**Computed minimum direct gap, electron affinity and effective electron mass for single layers**

All values in the table were calculated with r2SCAN+D3(BJ) in VASP 6.6.1 and give the minimum direct gap, electron affinity and effective electron mass of 15 single layers.

| crystal | minimum direct gap (eV) | electron affinity (eV) | electron mass (mₑ) |
|---|---|---|---|
| PtO2 | 2.52 | 5.30 | 1.4 |
| PbF4 | 3.50 | 7.72 | 1.0 |
| WMoS4 | 1.86 | 4.17 | 0.4 |
| PtSn2S6 | 2.23 | 4.87 | 0.8 |
| WSeS | 1.84 | 3.73 | 0.3 |
| As2Te3 | 0.93 | 4.14 | 0.1 |
| InSbS | 2.17 | 3.39 | 0.3 |
| ZrMo2O8 | 3.81 | 5.49 | 0.7 |
| Sb2Te3 | 1.08 | 4.15 | 0.1 |
| BiSb3Te4Se2 | 1.14 | 4.28 | 0.1 |
| WMoSe4 | 1.60 | 3.83 | 0.4 |
| MgMn2O8 | 2.07 | 6.68 | 5.2 |
| TiGeTe6 | 0.61 | 4.35 | 0.2 |
| MoS2 | 1.82 | 4.33 | 0.4 |
| MoSe2 | 1.57 | 3.98 | 0.5 |

- The minimum direct gap is largest for ZrMo2O8 (3.81 eV) and smallest for TiGeTe6 (0.61 eV).
- A larger effective electron mass mostly goes with a larger minimum direct gap.
- Against this tendency, MoSe2 has a larger effective electron mass than InSbS (0.5 mₑ and 0.3 mₑ) and still a smaller minimum direct gap (1.57 eV and 2.17 eV).